This entry records the volume per atom and density of 9 crystals of space group Fm-3m. The values came from CHGNet 0.3.0 calculations run in the chgnet package. Unlike the other columns, the mean atomic mass followed directly from the formula.

| crystal | volume per atom (Å³) | density (g/cm³) | mean atomic mass (u) |
|---|---|---|---|
| Li2PtH6 | 8.487 | 4.7 | 23.89 |
| Na2CoF6 | 12.809 | 3.2 | 24.32 |
| CaTi2GeO6 | 11.648 | 4.3 | 30.44 |
| Sr2TiSnO6 | 13.064 | 5.6 | 43.78 |
| Mn6AlGaC2 | 11.029 | 6.8 | 45.04 |
| Cs2NiF6 | 20.525 | 3.9 | 48.72 |
| Ba2ZrTiO6 | 14.207 | 6.0 | 50.97 |
| Ca3In | 32.349 | 3.0 | 58.76 |
| Fe3Sn | 13.684 | 8.7 | 71.56 |

In most cases, a crystal with a larger volume per atom also showed a higher mean atomic mass. Na2CoF6 and Mn6AlGaC2 were one exception. Although Na2CoF6 had the larger volume per atom (12.809 Å³, against 11.029 Å³ for Mn6AlGaC2), its mean atomic mass of 24.32 u was lower than the 45.04 u of Mn6AlGaC2.

Similar volume per atom did not mean similar mean atomic mass here. For Na2CoF6 and Sr2TiSnO6 the volume per atom was 12.809 Å³ and 13.064 Å³, while the mean atomic mass was 24.32 u and 43.78 u. At the top of the range for volume per atom stood Ca3In with 32.349 Å³, and at the bottom stood Li2PtH6 with 8.487 Å³.